Computed maximum atomic spin moment and density of states near the Fermi level of point defects in crystals that contain sulfur

Below are the maximum atomic spin moment and density of states near the Fermi level of 14 point defects in crystals that contain sulfur. All values were calculated with LDA using CP2K. Relaxation of the structures had been done with PBE+D3(BJ) in advance.

| crystal | crystal structure | defect | max. spin moment of an atom (μB) | DOS within 0.4 eV of the Fermi level (states/eV per atom) |
|---|---|---|---|---|
| VBiS4 | P-6m2 | Cd-doped, cell of 24 atoms | 0.0 | 0.761 |
| V2TeSeS2 | P3m1 | 25% In | 0.7 | 0.727 |
| VMoS4 | P-6m2 | Mo vacancy, cell of 23 atoms | 0.5 | 0.705 |
| VSeS | P6_3mc | Cl-doped, cell of 24 atoms | 0.6 | 0.650 |
| V2TeS3 | P3m1 | S-on-Te antisite, cell of 24 atoms | 1.0 | 0.633 |
| VMoTe2S2 | P-6m2 | Al-doped, cell of 24 atoms | 0.9 | 0.630 |
| ScVSe2S2 | P3m1 | S-on-Se antisite (next to 3 Sc), cell of 24 atoms | 1.0 | 0.568 |
| VS2 | P6_3/mmc | F interstitial, cell of 25 atoms | 0.6 | 0.535 |
| VMoSeS3 | P3m1 | Se vacancy, cell of 23 atoms | 0.0 | 0.492 |
| Ti2VSe2S4 | P3m1 | Sb-doped, cell of 36 atoms | 1.2 | 0.477 |
| VMoSe2S2 | P3m1 | P-doped, cell of 24 atoms | 0.8 | 0.465 |
| Sc2CuSeS3 | P-6m2 | Sb-doped, cell of 28 atoms | 0.0 | 0.453 |
| TiVS4 | P-3m1 | Ga-doped, −2.4% biaxial strain in the (0001) plane, cell of 24 atoms | 0.2 | 0.407 |
| VMo3Te2S6 | P3m1 | Br-doped, cell of 36 atoms | 0.8 | 0.391 |

No clear relation between density of states near the Fermi level and maximum atomic spin moment can be seen in this table.